# Net spin moment per atom and mean nearest-neighbour distance of sheets that contain chromium

The net spin moment per atom and mean nearest-neighbour distance of 15 sheets that contain chromium are shown below. They were computed with the unnamed plane-wave code at the rVV10 level.

| crystal | form | net moment per atom (μB) | mean nearest-neighbour distance (Å) |
|---|---|---|---|
| Cr3InCl4O4 | single layer | 0.750 | 2.1503 |
| CrSe2 | turned 180°, Se over Se | 0.710 | 2.5099 |
| VCrP2Se8 | single layer | 0.403 | 2.3095 |
| Cr2SiGeTe6 | 2 layers | 0.600 | 2.5953 |
| CrCl3 | 2 layers | 0.750 | 2.3676 |
| CrTe2 | 4 layers | 0.823 | 2.7232 |
| CrCuBr4 | single layer | 0.500 | 2.5637 |
| CrSiTe3 | 3 layers | 0.600 | 2.5584 |
| CrClO | 2 layers | 1.000 | 2.1108 |
| MnCrAl2Cl4O4 | single layer | 0.583 | 2.0495 |
| Cr2SiGeSe6 | single layer | 0.600 | 2.4096 |
| VCr2Te4Se2 | single layer | 0.605 | 2.5954 |
| CrGa2S4 | single layer | 0.298 | 2.3289 |
| CrCoS2Br2 | 2 layers | 0.504 | 2.3798 |
| CrSBr | 2 layers | 1.000 | 2.4513 |

No clear link between the mean nearest-neighbour distance and the net spin moment per atom appears in these data. The mean nearest-neighbour distance ranges from 2.0495 Å for MnCrAl2Cl4O4 to 2.7232 Å for CrTe2.